We calculated the density of states near the Fermi level, distance to the site's neighbours and change in volume per atom of 12 point defects in crystals that contain aluminium with r2SCAN in VASP, and the table summarizes the results.

\begin{tabular}{lrrrrr}
\hline
crystal & crystal structure & defect & DOS within 0.4 eV of the Fermi level (states/eV per atom) & mean distance to neighbours (Å) & change in volume (\%) \\
\hline
Al2CoNi4Si3 & Amm2 & 25\% Ag & 0.435 & 3.093 & 15.1 \\
Al3Cu4Ru3 & Pm & 12.5\% Pd & 0.557 & 2.672 & 1.8 \\
Al6Cu3IrRu4 & Amm2 & 16.7\% Ga & 0.457 & 2.764 & 0.3 \\
Ti5Al10Ru & P4mm & 10\% Hf & 0.479 & 2.850 & 1.0 \\
HfAl3 & I4/mmm & 25\% Nb & 0.296 & 2.852 & -1.8 \\
AlNi & CsCl type & 25\% Zn & 0.482 & 2.477 & -0.1 \\
NbAl2Ru & I-4m2 & 12.5\% Zr & 0.421 & 2.854 & 1.1 \\
LaAl3Pd2 & P6/mmm & 11.1\% In & 0.457 & 2.810 & 2.1 \\
AlMo3C2N2 & P-3m1 & 25\% O & 0.247 & 2.206 & 2.1 \\
ZrAl3 & I4/mmm & 25\% W & 0.323 & 2.835 & -4.0 \\
Nb3Al2Mo3C4 & P-3m1 & 16.7\% Ti & 0.417 & 2.185 & -0.3 \\
Sc3Al & P6\_3/mmc & 5.56\% Y & 1.235 & 3.195 & 1.4 \\
\hline
\end{tabular}

The distance to the site's neighbours is largest for Sc3Al with 5.56% Y (3.195 Å) and smallest for Nb3Al2Mo3C4 with 16.7% Ti (2.185 Å). The density of states near the Fermi level and the distance to the site's neighbours do not appear to be related in any clear way for these crystals. With densities of states near the Fermi level of 0.421 states/eV per atom and 0.417 states/eV per atom, NbAl2Ru with 12.5% Zr and Nb3Al2Mo3C4 with 16.7% Ti are hardly different in this respect. Their distances to the site's neighbours, 2.854 Å and 2.185 Å, are clearly apart.